Change in volume per atom and substitution energy computed for arsenic-doped crystals

The table below lists the change in volume per atom and substitution energy of 7 arsenic-doped crystals, all calculated with PET-MAD-S 1.6 in UPET.

```
crystal,crystal structure,defect,change in volume (%),substitution energy (eV)
Cd7HgTe2Se6,Amm2,"As-doped, cell of 32 atoms",-0.037,1.735
Ta5Si3,I4/mcm,"As-doped, cell of 32 atoms",0.360,0.708
SiGe,R3m,"As-doped, cell of 40 atoms",0.026,0.259
Si2Ge,P-3m1,"As-doped, cell of 24 atoms",0.029,0.253
Si11Ge,C2,"As-doped, cell of 36 atoms",0.159,0.101
AlIn4P5,I-4,"As-doped, cell of 30 atoms",0.659,0.042
HfBe2,P6/mmm,"As-doped, cell of 36 atoms",0.555,-2.293
```

The substitution energy ranges from -2.293 eV for As-doped HfBe2 up to 1.735 eV for As-doped Cd7HgTe2Se6. There is a tendency for a larger change in volume per atom to go with a lower substitution energy. It is a tendency, not a strict rule. Compare As-doped Ta5Si3 with As-doped Si2Ge: the change in volume per atom is 0.360 % for As-doped Ta5Si3 and 0.029 % for As-doped Si2Ge, so As-doped Ta5Si3 has the larger change in volume per atom. Even so, its substitution energy of 0.708 eV is higher than the 0.253 eV of As-doped Si2Ge. The defects are neutral, and their energies refer to atoms exchanged with the pure elements.